The following table reports calculated outward shift of the neighbours and defect formation energy for 11 point defects in crystals that contain indium. The calculations were made with SevenNet-l3i5, and SevenNet was used throughout.

| crystal | crystal structure | defect | mean outward shift of neighbours (Å) | defect formation energy (eV) |
|---|---|---|---|---|
| Sc3In2N5 | Immm | Sc-on-In antisite, cell of 30 atoms | 0.0 | −4.5 |
| GaIn3O6 | R3 | In-on-Ga antisite, cell of 40 atoms | 0.1 | 0.7 |
| AlGa2In3N6 | Cm | Ga-on-In antisite (site 1 of 3), cell of 36 atoms | −0.2 | −1.3 |
| Sc4InN5 | R-3m | N vacancy (site 3 of 3), cell of 29 atoms | 0.1 | 3.4 |
| Ga5InAsP5 | P3m1 | Ga-on-As antisite, cell of 48 atoms | 0.0 | 1.4 |
| Al2InP3 | Pmm2 | P vacancy (site 3 of 4), cell of 23 atoms | −0.1 | 3.3 |
| AlGaIn2O6 | R3 | Ga vacancy, cell of 39 atoms | 0.1 | 8.2 |
| In4SbP3 | P-43m | Sb vacancy, cell of 31 atoms | −0.4 | 1.8 |
| GaInO3 | C2/m | O vacancy (site 1 of 3), cell of 29 atoms | −0.3 | 4.1 |
| GaInP2 | R3m | Ga vacancy, cell of 27 atoms | −0.7 | 2.3 |
| AlInO3 | R3m | Al-on-In antisite, cell of 35 atoms | −0.2 | −3.1 |

Comparison of the defect formation energy with the outward shift of the neighbours reveals no consistent tendency in either direction. The defect formation energy ranges from −4.5 eV for the Sc-on-In antisite in Sc3In2N5 to 8.2 eV for the Ga vacancy in AlGaIn2O6. The 3 crystals that contain nitrogen have a mean defect formation energy of −0.8 eV, while the remaining crystals have a mean of 2.3 eV.

The defects are neutral, and their energies refer to atoms exchanged with the pure elements.